**Crystals of space group P6_3/mmc and their calculated lattice parameter a and density**

In this experiment the lattice parameter a and density of 8 crystals of space group P6_3/mmc were computed with r2SCAN+D4, and VASP was used for all runs. The table collects the results.

```
crystal,a (Å),density (g/cm³)
Mg2SbSe2,4.113,4.3
KBr,5.595,2.2
BiS2,3.873,6.2
Mg2SbS2,3.935,3.2
InSe,4.027,5.4
Mg2SbTe2,4.459,5.0
NaI,5.384,3.1
SrZnSi,4.266,4.2
```

The lattice parameter a spans from 3.873 Å for BiS2 to 5.595 Å for KBr. In most pairs of crystals, the one with the larger lattice parameter a has the lower density. The tendency does not hold for Mg2SbTe2 compared with Mg2SbS2. With 4.459 Å its lattice parameter a is larger than the 3.935 Å of Mg2SbS2, while its density of 5.0 g/cm³ is higher than 3.2 g/cm³. BiS2 and Mg2SbS2 sit almost level in lattice parameter a (3.873 Å and 3.935 Å), while their density values, 6.2 g/cm³ and 3.2 g/cm³, are well apart. Moving one element down its group gives the series Mg2SbS2 3.935 Å, Mg2SbSe2 4.113 Å, Mg2SbTe2 4.459 Å, and the lattice parameter a rises throughout.